For 7 point defects in crystals that contain zinc, the table reports the distance to the site's neighbours and maximum gap near the Fermi level, computed at the PBEsol level in VASP.

```
crystal,crystal structure,defect,mean distance to neighbours (Å),max. gap near the Fermi level (eV)
ZnCd2Te3,I-4m2,"Mn-doped, cell of 30 atoms",2.694,0.71
ZnIn2Se4,I-4,"Hg-doped, cell of 35 atoms",2.648,0.85
ZnBeSi2As4,I-4,"Hg-doped, cell of 32 atoms",2.555,0.96
Zn2SeS,P3m1,5.56% Al,2.346,1.22
Zn2SiGeN4,Pc,12.5% S,2.312,1.77
ZnSiO3,R32,12.5% Al,1.919,3.26
Mg4ZnO5,C2/m,12.5% Li,2.151,3.80
```

Crystals with a larger distance to the site's neighbours tend to have a smaller maximum gap near the Fermi level, although the relation is not strict. One case that departs from this is Mg4ZnO5 with 12.5% Li, whose distance to the site's neighbours of 2.151 Å exceeds the 1.919 Å of ZnSiO3 with 12.5% Al, while its maximum gap near the Fermi level of 3.80 eV is larger than the 3.26 eV of ZnSiO3 with 12.5% Al. Of the crystals listed, Mn-doped ZnCd2Te3 has the largest distance to the site's neighbours (2.694 Å) and ZnSiO3 with 12.5% Al the smallest (1.919 Å).